## Table of distance to the site's neighbours and change in volume per atom for point defects in crystals that contain arsenic

Below are 8 point defects in crystals that contain arsenic with their distance to the site's neighbours and change in volume per atom. Every value comes from a PBE calculation in VASP.

```
crystal   crystal structure                      defect  mean distance to neighbours (Å)  change in volume (%)
GaInAsP                Pmm2                      25% Sn                             2.65                  2.01
In2AsP                  R3m  Pb-doped, cell of 28 atoms                             2.76                  1.49
Al5GaAs6                 Cm                      20% Pb                             2.78                  7.20
GaIn5As6                 Pm  Pb-doped, cell of 24 atoms                             2.78                  1.77
GaIn2As3               P3m1  Cd-doped, cell of 24 atoms                             2.65                 -0.41
Ga4InAs5                R3m  Zn-doped, cell of 30 atoms                             2.49                 -0.96
AlTlAsP                P3m1                    12.5% Sn                             2.75                  1.12
In4AsP3               P-43m  Ge-doped, cell of 32 atoms                             2.63                  0.81
```

The change in volume per atom ranges from -0.96 % for Zn-doped Ga4InAs5 to 7.20 % for Al5GaAs6 with 20% Pb. As a rule, though not without exceptions, a larger change in volume per atom goes with a larger distance to the site's neighbours in this table. Compare GaInAsP with 25% Sn with Pb-doped In2AsP: a larger change in volume per atom for GaInAsP with 25% Sn (2.01 % against 1.49 %) comes with a smaller distance to the site's neighbours (2.65 Å against 2.76 Å).